In this example, UPET and PET-MAD-S 1.6 were used to calculate the defect formation energy, outward shift of the neighbours and maximum shift of a host atom for 13 point defects in crystals that contain scandium, and the results are collected in the table below.

```
crystal,crystal structure,defect,defect formation energy (eV),mean outward shift of neighbours (Å),max. shift of a host atom (Å)
LiScSn,half-Heusler,"Sc vacancy, cell of 23 atoms",0.425,-0.914,0.9
Sc2GaBi3,P-6m2,"Bi vacancy (7-fold site), cell of 23 atoms",0.975,-0.058,0.4
ScAlGa3InN6,R3,"N vacancy (next to 3 Ga and 1 In), cell of 23 atoms",2.169,-0.024,0.3
Sc4Al2CuIr,R-3m,"Al vacancy, +0.5% biaxial strain in the (0001) plane, cell of 31 atoms",1.079,-0.106,0.3
ScNbSi2,Pmc2_1,"Si vacancy (next to 4 Nb, 3 Sc and 2 Si), cell of 31 atoms",2.302,-0.028,0.2
Sc3GaN4,P4/mmm,"Ga vacancy, cell of 31 atoms",4.199,0.171,0.2
ScAlN2,Cm,"Sc vacancy (site 3 of 3), cell of 35 atoms",8.810,0.103,0.2
LaY2ScO6,R3,"Sc-on-Y antisite (site 2 of 2), cell of 40 atoms",-0.156,-0.102,0.1
YSc2In2N5,R3m,"N vacancy (next to 6 Sc), cell of 29 atoms",4.136,0.123,0.1
ScTaMo4,F-43m,"Mo vacancy, cell of 23 atoms",3.065,-0.084,0.1
LaScPd6,P4/mmm,"Sc-on-La antisite, cell of 32 atoms",-0.054,-0.074,0.1
MgSc,CsCl type,"Sc-on-Mg antisite, cell of 32 atoms",0.634,0.023,0.1
ScAs,rock salt,"Sc vacancy, cell of 31 atoms",2.125,-0.019,0.0
```

One trend stands out: when the outward shift of the neighbours is larger, the defect formation energy is in most cases higher too. Exceptions do occur, such as the Sc-on-Mg antisite in MgSc compared with the Mo vacancy in ScTaMo4. With 0.023 Å against -0.084 Å, the Sc-on-Mg antisite in MgSc has the larger outward shift of the neighbours, but its defect formation energy (0.634 eV) is lower than that of the Mo vacancy in ScTaMo4 (3.065 eV). Among these crystals, the Ga vacancy in Sc3GaN4 has the largest outward shift of the neighbours (0.171 Å). The smallest value, -0.914 Å, is found for the Sc vacancy in LiScSn. Here every defect is neutral, and the energies assume that atoms are exchanged with the pure elements.